### Results for crystals that contain silver: band gap and elastic constant C12

For 9 crystals that contain silver, band gap and elastic constant C12 were calculated with optB88-vdW in SIESTA and are given in the table. The mean atomic mass needed no calculation beyond the formula.

| crystal | mean atomic mass (u) | band gap (eV) | C12 (GPa) |
|---|---|---|---|
| Li5AgSO2 (P4/mmm) | 22.96 | 2.430 | 12 |
| LiAg3Cl4 (P-43m) | 59.04 | 2.089 | 32 |
| LiMgAgSn (F-43m) | 64.46 | 0.000 | 53 |
| MgAg (CsCl type) | 66.09 | 0.000 | 55 |
| Mg2InAgSe4 (I-42m) | 73.40 | 1.126 | 45 |
| Ag2O (Pn-3m) | 77.25 | 0.000 | 76 |
| Cs2AgBiBr6 (Fm-3m) | 106.21 | 1.293 | 15 |
| BaAgAs (P-6m2) | 106.71 | 0.000 | 43 |
| LaAg (CsCl type) | 123.39 | 0.000 | 56 |

A tendency showed between band gap and elastic constant C12: as one rose, the other mostly fell. The comparison of LiAg3Cl4 with Cs2AgBiBr6 ran the other way. With 2.089 eV against 1.293 eV, LiAg3Cl4 had the larger band gap, yet its elastic constant C12 of 32 GPa was higher than the 15 GPa of Cs2AgBiBr6. In elastic constant C12, the table spanned 12 GPa (Li5AgSO2) to 76 GPa (Ag2O).